Summary of surface energy and density of states near the Fermi level for films with (10-10) faces

For 13 films with (10-10) faces, the surface energy and density of states near the Fermi level were calculated with r2SCAN, using VASP, and are summarised in the table.

| crystal | crystal structure | film | surface energy (J/m²) | DOS within 0.2 eV of the Fermi level (states/eV per atom) |
|---|---|---|---|---|
| Cr2N(10-10) | P-31m | 8.2 Å | 2.439 | 0.770 |
| Mo2C(10-10) | P-31m | 9.0 Å | 3.143 | 0.778 |
| WB2(10-10) | P6_3/mmc | 10.1 Å | 3.295 | 0.206 |
| YZrN2(10-10) | R-3m | 9.5 Å | 2.632 | 0.348 |
| Sc2Al(10-10) | P6_3/mmc | 12.6 Å | 1.510 | 0.841 |
| FeCo8Ni3(10-10) | P-31m | 3.7 Å | 2.530 | 0.873 |
| Ti3Al2Mo(10-10) | P-3m1 | 3.9 Å | 2.374 | 1.215 |
| NiS(10-10) | NiAs type | 8.8 Å | 0.562 | 0.717 |
| HfCr2(10-10) | P6_3/mmc | 13.0 Å | 2.804 | 0.909 |
| Zr6ZnSb2(10-10) | P-62m | 19.8 Å | 1.678 | 0.795 |
| WB3(10-10) | R-3m | 4.5 Å | 3.562 | 0.340 |
| Pd2As(10-10) | P-62m | 11.6 Å | 0.875 | 0.442 |
| HfN(10-10) | NiAs type | 13.5 Å | 2.250 | 0.315 |

At the ends of the range of the density of states near the Fermi level stand Ti3Al2Mo(10-10) (1.215 states/eV per atom) and WB2(10-10) (0.206 states/eV per atom). No consistent tendency linking the density of states near the Fermi level to the surface energy is observed in the table.